Computed minimum direct gap, minimum optical phonon frequency and maximum zone-centre phonon frequency without LO shift of crystals that contain silicon

All values in the following table come from HSE06 calculations in the unnamed code and give the minimum direct gap, minimum optical phonon frequency and maximum zone-centre phonon frequency without LO shift of 13 crystals that contain silicon.

\begin{tabular}{lrrrr}
\hline
crystal & structure & minimum direct gap (eV) & min. optical phonon at Γ (cm⁻¹) & max. phonon at Γ, no LO shift (cm⁻¹) \\
\hline
SiPbO4 & F-43m & 3.04 & -146 & 1074 \\
SiGeO4 & F-43m & 6.31 & -120 & 1178 \\
SnSiO4 & F-43m & 4.98 & -111 & 1118 \\
BaSiO3 & cubic perovskite & 3.32 & -68 & 543 \\
TiSiO4 & F-43m & 6.20 & 33 & 1110 \\
HfSiO4 & F-43m & 6.30 & 54 & 1091 \\
SiS2 & P3\_221 & 3.71 & 60 & 554 \\
SiGe & P6\_3mc & 1.31 & 68 & 421 \\
SiO2 & P3\_221 & 8.01 & 120 & 1182 \\
SiPbO3 & cubic perovskite & 4.25 & 125 & 570 \\
SiC & P6\_3mc & 4.38 & 199 & 943 \\
SrSiO3 & cubic perovskite & 5.53 & 250 & 643 \\
TiSiC2 & P-4m2 & 1.64 & 277 & 793 \\
\hline
\end{tabular}

Sorting the table by maximum zone-centre phonon frequency without LO shift shows the minimum direct gap mostly rising with it, so crystals with a higher maximum zone-centre phonon frequency without LO shift usually have a larger minimum direct gap. SiPbO4 and SiPbO3 break the pattern: SiPbO4 has the higher maximum zone-centre phonon frequency without LO shift of the two (1074 cm⁻¹ versus 570 cm⁻¹), and still its minimum direct gap (3.04 eV) is smaller than that of SiPbO3 (4.25 eV). SiPbO4 and HfSiO4 match closely in maximum zone-centre phonon frequency without LO shift (1074 cm⁻¹ versus 1091 cm⁻¹) but are well apart in minimum direct gap, where SiPbO4 has 3.04 eV and HfSiO4 has 6.30 eV.

The phonon frequencies below follow the usual convention of writing imaginary values as negative ones, which means that a structure with a negative entry is not stable in this form.